So far I have finished 14 point defects in crystals that contain tungsten. The table shows their distance to the site's neighbours and change in volume per atom, all calculated with MACE-MPA-0 in MACE.

| crystal | crystal structure | defect | mean distance to neighbours (Å) | change in volume (%) |
|---|---|---|---|---|
| HfTiW4 | F-43m | 25% Nb | 2.6853 | 1.54 |
| TiWSi2 | P-6m2 | 12.5% Ga | 2.8957 | 2.69 |
| TiWN | P3m1 | Ta-doped, cell of 27 atoms | 2.1137 | 0.81 |
| PtWMo2 | Amm2 | Nb-doped, cell of 32 atoms | 2.8542 | 0.51 |
| Al5W3 | Pmmm | 5% Cd | 2.8678 | 1.29 |
| Al4W | I4/m | V-doped, cell of 25 atoms | 2.7306 | -0.01 |
| WSiGe | Amm2 | 25% Sn | 2.7927 | 3.28 |
| WO3 | P4/nmm | Cl-doped, cell of 32 atoms | 2.3475 | 4.30 |
| WMoSi4 | P2 | V-doped, cell of 36 atoms | 2.5875 | -0.48 |
| BaWO4 | I4_1/a | Ca-doped, cell of 24 atoms | 2.6486 | -5.10 |
| TaW3Si8 | P4/mmm | Nb-doped, cell of 24 atoms | 2.6711 | 1.21 |
| Ta2WMo | C2/m | 12.5% Bi | 2.8966 | 1.16 |
| ThWB4 | Cmmm | Ta-doped, cell of 24 atoms | 2.4575 | 0.85 |
| W3MoO12 | P4mm | 8.33% N | 1.7235 | 1.87 |

Ta2WMo with 12.5% Bi comes out with the largest distance to the site's neighbours in the table, 2.8966 Å, while the smallest distance to the site's neighbours, 1.7235 Å, belongs to W3MoO12 with 8.33% N. As far as these results go, there is no clear link between change in volume per atom and distance to the site's neighbours. The mean distance to the site's neighbours differs between the two groups, at 2.2399 Å for the 3 crystals that contain oxygen and 2.6866 Å for all others.